**Tellurium vacancies: maximum gap near the Fermi level and outward shift of the neighbours**

For 11 tellurium vacancies, maximum gap near the Fermi level and outward shift of the neighbours were computed at the PBE level with VASP 6.6.1, as listed below.

\begin{tabular}{lrrrr}
\hline
crystal & crystal structure & defect & max. gap near the Fermi level (eV) & mean outward shift of neighbours (Å) \\
\hline
SrTe & rock salt & Te vacancy, cell of 31 atoms & 1.491 & -0.05 \\
Zn4TeSe3 & P-43m & Te vacancy, cell of 31 atoms & 1.277 & -0.21 \\
CsRbTeBr6 & F-43m & Te vacancy, cell of 35 atoms & 1.104 & -0.36 \\
LiInTe2 & I-42d & Te vacancy, cell of 31 atoms & 1.099 & 0.03 \\
MgZnTe2 & P3m1 & Te vacancy (next to 4 Zn), cell of 31 atoms & 1.010 & -0.05 \\
HfTeSe & – & Te vacancy, sheet, cell of 35 atoms & 0.805 & 0.42 \\
Cs2Te3 & Cmc2\_1 & Te vacancy (5-fold site), cell of 29 atoms & 0.441 & 0.33 \\
GeSb2Te3Se & – & Te vacancy (next to 3 Ge and 3 Sb), sheet, cell of 27 atoms & 0.413 & -0.03 \\
Sb4Te5Se & – & Te vacancy (site 2 of 3), sheet, cell of 19 atoms & 0.309 & -0.06 \\
ZnHgTeS & P3m1 & Te vacancy, cell of 35 atoms & 0.302 & -0.40 \\
GeSb2Te4 & – & Te vacancy (next to 3 Ge and 3 Sb), sheet, cell of 27 atoms & 0.281 & -0.05 \\
\hline
\end{tabular}

- Of all entries, the Te vacancy in HfTeSe reaches the largest outward shift of the neighbours (0.42 Å), while the Te vacancy in ZnHgTeS has the smallest (−0.40 Å).
- The outward shift of the neighbours and the maximum gap near the Fermi level do not follow each other in any clear way here.
- For the remaining entries the mean outward shift of the neighbours is 0.03 Å, against −0.22 Å for the 3 that contain zinc.